Listed are 8 crystals that contain aluminium with their minimum direct gap, effective electron mass and effective hole mass, all calculated with WC as implemented in GPAW 26.7.0. All crystal structures are those relaxed with r2SCAN before the present runs.

```
crystal            minimum direct gap (eV)  electron mass (mₑ)  hole mass (mₑ)
Sc5AlN6 (R32)                        1.611                 0.4            0.38
AlGaAg2S4 (I-4)                      1.398                 0.2            0.58
AlInP2 (P-4m2)                       1.312                 0.2            0.25
Al2Ga6AsP7 (P3m1)                    1.268                 0.3            0.31
AlGaAg2Se4 (I-4)                     0.668                 0.1            0.24
AlB2SbP2 (P3m1)                      0.658                 0.4            0.28
AlGaAg2Te4 (I-4)                     0.611                 0.1            0.16
Al3GaSb2As2 (Pm)                     0.304                 0.1            0.15
```

- In general, the effective hole mass is larger where the minimum direct gap is larger.
- Sc5AlN6 and AlGaAg2S4 go against this tendency: Sc5AlN6 has the larger minimum direct gap (1.611 eV against 1.398 eV), yet its effective hole mass is smaller (0.38 mₑ against 0.58 mₑ).
- Going down the group in AlGaAg2S4 1.398 eV, AlGaAg2Se4 0.668 eV, AlGaAg2Te4 0.611 eV, the minimum direct gap drops at every step.